For 14 crystals of three elements, the effective electron mass and minimum direct gap given below were computed with SIESTA 5.4.2 at the RPBE level. All calculations were performed on structures previously relaxed at the PBE level. The mean atomic mass requires no calculation and is obtained from the chemical formula.

| crystal | electron mass (mₑ) | minimum direct gap (eV) | mean atomic mass (u) |
|---|---|---|---|
| MgZn4Te5 (R3m) | 0.106 | 1.50 | 92.38 |
| Cs3RbCl4 (Cmmm) | 0.381 | 5.25 | 78.25 |
| In5AsP4 (Imm2) | 0.040 | 0.47 | 77.29 |
| YTaO4 (P2_1) | 1.553 | 3.38 | 55.64 |
| Al2In5N7 (R-3m) | 0.132 | 0.65 | 51.87 |
| LaScO3 (P2_1/m) | 0.823 | 4.28 | 46.37 |
| Sc3InN4 (P-6m2) | 0.252 | 1.29 | 38.21 |
| Sc5InN6 (C2/m) | 0.328 | 1.30 | 35.30 |
| Al3InN4 (P3m1) | 0.282 | 1.50 | 31.47 |
| ZnSiN2 (P3m1) | 0.225 | 0.70 | 30.37 |
| Si3Ge3N8 (R-3m) | 0.334 | 2.69 | 29.59 |
| Si5SnC6 (P3m1) | 0.422 | 2.47 | 27.60 |
| Mg5CdO6 (P2/m) | 0.313 | 2.93 | 27.49 |
| ZnBe5O6 (Cm) | 0.559 | 4.21 | 17.20 |

Among the crystals considered, Cs3RbCl4 has the largest minimum direct gap (5.25 eV), while In5AsP4 has the smallest (0.47 eV). Crystals with a larger effective electron mass tend to have a larger minimum direct gap.

This tendency is not without exceptions. Although YTaO4 has the larger effective electron mass (1.553 mₑ against 0.381 mₑ for Cs3RbCl4), its minimum direct gap of 3.38 eV is smaller than that of Cs3RbCl4, 5.25 eV. For the 5 entries that contain indium, the mean minimum direct gap amounts to 1.04 eV, as against 3.05 eV for the rest.